This table holds calculated values of the density and mean nearest-neighbour distance for 10 crystals that contain nitrogen, obtained with PET-OMAD-S in UPET 0.3.1. The formula fixes the mean atomic mass, so this column does not depend on the calculations.

| crystal | structure | mean atomic mass (u) | density (g/cm³) | mean nearest-neighbour distance (Å) |
|---|---|---|---|---|
| YAl3Ga2N6 | P3m1 | 32.78 | 4.582 | 1.938 |
| Ga5BP2N4 | P3m1 | 39.78 | 5.201 | 1.923 |
| AlInGe4N2 | P-6m2 | 57.54 | 5.695 | 2.380 |
| AlIn2BN4 | Pm | 40.43 | 5.726 | 1.789 |
| AlIn3As2N2 | Pm | 68.66 | 6.046 | 2.186 |
| Zr3InN4 | Pm-3m | 55.57 | 7.638 | 2.295 |
| TiNb4C2N3 | R-3m | 48.55 | 7.663 | 2.169 |
| HfTiNbN3 | Imm2 | 60.21 | 9.555 | 2.155 |
| AlWN | P4/nmm | 74.94 | 10.288 | 2.315 |
| Hf2Ru5N7 | C2/m | 68.60 | 11.450 | 2.091 |

The density is highest for Hf2Ru5N7, at 11.450 g/cm³, and lowest for YAl3Ga2N6, at 4.582 g/cm³. In most cases, a crystal with a higher density also has a higher mean atomic mass. The tendency does not hold for TiNb4C2N3 and AlInGe4N2. With 7.663 g/cm³ against 5.695 g/cm³, TiNb4C2N3 has the higher density, yet its mean atomic mass is lower: 48.55 u against 57.54 u. The lower density of AlInGe4N2 compared with TiNb4C2N3 comes entirely from volume. Each atom of AlInGe4N2 occupies 16.8 Å³, each atom of TiNb4C2N3 only 10.5 Å³, and this outweighs the heavier atoms of AlInGe4N2. A close match in density, 5.695 g/cm³ for AlInGe4N2 and 5.726 g/cm³ for AlIn2BN4, comes here with a clear gap in mean atomic mass, 57.54 u against 40.43 u.